## Debye temperature and density of crystals of three elements

For 11 crystals of three elements, the table gives the Debye temperature and density, as calculated with PET-OMat-S in UPET 0.3.1.

| crystal | structure | elastic Debye temperature (K) | density (g/cm³) |
|---|---|---|---|
| Sc5AlN6 | C2/m | 865 | 4.20 |
| NiPdSi2 | Pmn2_1 | 401 | 6.74 |
| TiAlNi2 | Heusler | 447 | 6.26 |
| Al5BiSb4 | R3m | 259 | 4.47 |
| MnCd3Te4 | P-43m | 152 | 5.35 |
| SrCa2As2 | P-3m1 | 259 | 3.39 |
| Zr4NbN5 | Immm | 586 | 7.37 |
| InPd4Bi | P-6m2 | 163 | 11.48 |
| TiMnRh2 | Heusler | 294 | 8.85 |
| Fe2PdPt | Pmm2 | 323 | 12.34 |
| LiZr2S4 | C2/m | 329 | 3.66 |

The density does not follow the Debye temperature in any clear way. Fe2PdPt and LiZr2S4: Debye temperature 323 K and 329 K, density 12.34 g/cm³ and 3.66 g/cm³. Almost equal in the one, clearly apart in the other. Mean density: 10.19 g/cm³ for the 3 crystals that contain palladium, 5.44 g/cm³ for the rest.